So we have 8 crystals of space group Cmm2. For each, the table shows the density, band gap, formation energy and effective electron mass, calculated with LDA. The code was VASP.

```json
[
  {"crystal": "SiGeSn2O8", "density (g/cm³)": 6.386, "band gap (eV)": 1.7, "formation energy (eV/atom)": -2.2707, "electron mass (mₑ)": 0.25},
  {"crystal": "ZnAl2Se2S2", "density (g/cm³)": 3.828, "band gap (eV)": 2.0, "formation energy (eV/atom)": -0.9464, "electron mass (mₑ)": 0.33},
  {"crystal": "Y3Al5N8", "density (g/cm³)": 5.070, "band gap (eV)": 1.0, "formation energy (eV/atom)": -1.5551, "electron mass (mₑ)": 0.41},
  {"crystal": "ZnCd3Te2Se2", "density (g/cm³)": 5.924, "band gap (eV)": 0.4, "formation energy (eV/atom)": -0.4443, "electron mass (mₑ)": 0.05},
  {"crystal": "ZnGa2Se2S2", "density (g/cm³)": 4.795, "band gap (eV)": 1.3, "formation energy (eV/atom)": -0.7073, "electron mass (mₑ)": 0.18},
  {"crystal": "Y3In5N8", "density (g/cm³)": 7.656, "band gap (eV)": 1.2, "formation energy (eV/atom)": -0.8147, "electron mass (mₑ)": 0.18},
  {"crystal": "ZnIn2Se2S2", "density (g/cm³)": 5.085, "band gap (eV)": 0.9, "formation energy (eV/atom)": -0.6315, "electron mass (mₑ)": 0.14},
  {"crystal": "HfGeSn2O8", "density (g/cm³)": 7.560, "band gap (eV)": 2.0, "formation energy (eV/atom)": -2.4936, "electron mass (mₑ)": 0.29}
]
```

Now compare the formation energy with the band gap. A higher formation energy mostly comes with a smaller band gap. But look at ZnGa2Se2S2 and Y3Al5N8. ZnGa2Se2S2 has the higher formation energy, -0.7073 eV/atom against -1.5551 eV/atom. Yet its band gap is larger: 1.3 eV against 1.0 eV. In the series ZnAl2Se2S2 2.0 eV, ZnGa2Se2S2 1.3 eV, ZnIn2Se2S2 0.9 eV, only one element changes, going down the group. And the band gap drops every step of the way.

LDA band gaps are usually smaller than measured. So read these numbers with that in mind. Measured volumes are usually slightly larger than those from LDA. So the LDA densities are slightly too high.